Calculated shear modulus, bulk modulus and density of crystals that contain antimony

For 13 crystals that contain antimony, the table gives the shear modulus, bulk modulus and density as calculated with PET-OMat-S in UPET.

| crystal | shear modulus (GPa) | bulk modulus (GPa) | density (g/cm³) |
|---|---|---|---|
| Nb3Sb (Pm-3n) | 52.69 | 154 | 8.84 |
| Al5GaSb2As3P (Pm) | 34.98 | 60 | 3.87 |
| Zn2Ge2Sb3P (C2) | 28.28 | 50 | 5.16 |
| LiPd2Sb (Heusler) | 26.61 | 100 | 8.76 |
| Ni2CuSb (Heusler) | 25.75 | 146 | 9.40 |
| GaSb (I-4m2) | 25.51 | 50 | 6.56 |
| InCoAgSb (Pmn2_1) | 24.17 | 66 | 8.27 |
| Ni3Pt3Sb2 (P-4m2) | 23.92 | 171 | 13.78 |
| MgSiSbAs (P-4) | 20.89 | 46 | 3.80 |
| AlIn4Sb5 (Cm) | 19.08 | 40 | 5.17 |
| In2SbP (R-3m) | 18.54 | 50 | 6.31 |
| Li6Sb2Se3S3 (P1) | 17.13 | 20 | 3.31 |
| Ca2SnPb3Sb2 (P-4m2) | 11.06 | 38 | 7.52 |

Crystals with a higher bulk modulus mostly have a higher shear modulus as well. One departure is seen for Ni3Pt3Sb2, whose bulk modulus of 171 GPa is higher than the 60 GPa of Al5GaSb2As3P, while its shear modulus of 23.92 GPa is lower than the 34.98 GPa of Al5GaSb2As3P. At the top of the range for shear modulus stands Nb3Sb with 52.69 GPa. At the bottom stands Ca2SnPb3Sb2 with 11.06 GPa.